Calculated gap between filled and empty levels and maximum atomic spin moment of phosphorus-doped crystals

The table below gives the gap between filled and empty levels and maximum atomic spin moment of 8 phosphorus-doped crystals, all calculated with r2SCAN in GPAW 26.7.0.

```
crystal,crystal structure,defect,gap between filled and empty levels (eV),max. spin moment of an atom (μB)
AlCuO2,P6_3/mmc,"P-doped, cell of 32 atoms",0.000,0.24
Ge3SnO8,Cmmm,"P-doped, cell of 24 atoms",0.000,0.19
Al2Se3,R3,"P-doped, cell of 40 atoms",0.000,0.05
C,–,"P-doped, sheet, cell of 32 atoms",0.531,0.07
Sn2SeO3,R-3m,"P-doped, cell of 24 atoms",0.567,0.28
Ti2N2O,Cmc2_1,"P-doped, cell of 30 atoms",0.908,0.28
Al2SiO5,Pnma,"P-doped, cell of 32 atoms",1.001,0.32
SiO2,P4_2/mnm,"P-doped, cell of 24 atoms",1.649,0.37
```

Crystals with a larger maximum atomic spin moment tend to have a larger gap between filled and empty levels as well, although the relation is not strict. The tendency does not hold for P-doped AlCuO2 and P-doped C. With a maximum atomic spin moment of 0.24 μB, P-doped AlCuO2 exceeds P-doped C (0.07 μB), while its gap between filled and empty levels of 0.000 eV is smaller than the 0.531 eV of P-doped C.